### Crystals of three elements: calculated minimum direct gap and volume per atom

In this example we computed the minimum direct gap and volume per atom of 17 crystals of three elements. Every calculation used PBE and was run in CP2K.

| crystal | structure | minimum direct gap (eV) | volume per atom (Å³) |
|---|---|---|---|
| AlB5N6 | R3 | 5.746 | 6.69 |
| BaClF | P4/nmm | 5.436 | 24.19 |
| HfSiO4 | P2_1 | 4.982 | 23.13 |
| Si3SnO8 | R3m | 3.066 | 19.89 |
| Ti3GeO8 | Pm | 3.002 | 16.19 |
| Mg3ReH7 | P6_3/mmc | 2.932 | 10.01 |
| MgHgF4 | Cmmm | 2.273 | 14.69 |
| ZrTi3O8 | C222 | 2.194 | 12.47 |
| K2SeBr6 | Fm-3m | 1.837 | 34.10 |
| Rb2PdCl4 | P4/mmm | 1.466 | 34.65 |
| Sc3In2N5 | Immm | 1.129 | 12.20 |
| CaCdO2 | P4/mmm | 0.993 | 14.00 |
| K4CdP2 | R-3m | 0.870 | 37.00 |
| Mg5ZnSe6 | Cmmm | 0.723 | 20.73 |
| Ba3ReH7 | P6_3/mmc | 0.602 | 18.85 |
| NbCuO3 | R-3c | 0.388 | 11.42 |
| Ge4Sn3Te7 | C2/m | 0.168 | 30.07 |

The largest volume per atom in the table belonged to K4CdP2, with 37.00 Å³, and the smallest to AlB5N6, with 6.69 Å³. We also compared the minimum direct gap with the volume per atom, but in this table the two showed no clear relation.